### Shear modulus, bulk modulus and minimum optical phonon frequency across crystals of four elements

This page collects 10 crystals of four elements together with their shear modulus, bulk modulus and minimum optical phonon frequency, which we calculated with PET-OMat-S using UPET 0.3.1.

```json
[
  {"crystal": "HfTaNb2N4 (P2/m)", "shear modulus (GPa)": 86.4, "bulk modulus (GPa)": 287, "min. optical phonon at Γ (cm⁻¹)": -184.19},
  {"crystal": "Sr2MnBiO6 (Fm-3m)", "shear modulus (GPa)": 60.6, "bulk modulus (GPa)": 127, "min. optical phonon at Γ (cm⁻¹)": -161.93},
  {"crystal": "InAgAsCl (I2_12_12_1)", "shear modulus (GPa)": 9.1, "bulk modulus (GPa)": 12, "min. optical phonon at Γ (cm⁻¹)": 18.34},
  {"crystal": "BaSrIn4As4 (P-3m1)", "shear modulus (GPa)": 27.2, "bulk modulus (GPa)": 41, "min. optical phonon at Γ (cm⁻¹)": 33.23},
  {"crystal": "Li3Nb2Ir3B (R3m)", "shear modulus (GPa)": 51.8, "bulk modulus (GPa)": 175, "min. optical phonon at Γ (cm⁻¹)": 36.10},
  {"crystal": "Mg4CdSe3S2 (I-4m2)", "shear modulus (GPa)": 16.8, "bulk modulus (GPa)": 48, "min. optical phonon at Γ (cm⁻¹)": 43.30},
  {"crystal": "Ti4MoAs4C (P3m1)", "shear modulus (GPa)": 59.8, "bulk modulus (GPa)": 135, "min. optical phonon at Γ (cm⁻¹)": 61.35},
  {"crystal": "ScAl2BiO6 (P-3m1)", "shear modulus (GPa)": 75.2, "bulk modulus (GPa)": 173, "min. optical phonon at Γ (cm⁻¹)": 75.96},
  {"crystal": "ZrTi2WC4 (R-3m)", "shear modulus (GPa)": 179.0, "bulk modulus (GPa)": 261, "min. optical phonon at Γ (cm⁻¹)": 88.88},
  {"crystal": "Ta2Nb2VC5 (Imm2)", "shear modulus (GPa)": 173.0, "bulk modulus (GPa)": 291, "min. optical phonon at Γ (cm⁻¹)": 90.76}
]
```

Of all the crystals in the table, Ta2Nb2VC5 has the highest bulk modulus at 291 GPa, while InAgAsCl has the lowest at 12 GPa. On the whole, the shear modulus follows the bulk modulus: where the bulk modulus is higher, the shear modulus tends to be higher too.

One exception to this is Li3Nb2Ir3B, which has a higher bulk modulus than Sr2MnBiO6 (175 GPa against 127 GPa), yet its shear modulus of 51.8 GPa is lower than the 60.6 GPa of Sr2MnBiO6. If we separate out the 3 crystals that contain niobium, their mean bulk modulus is 251 GPa, against 114 GPa for the remainder of the table. Any row of the table that contains a negative frequency marks an imaginary mode, and a structure with such a mode is not stable in the arrangement shown.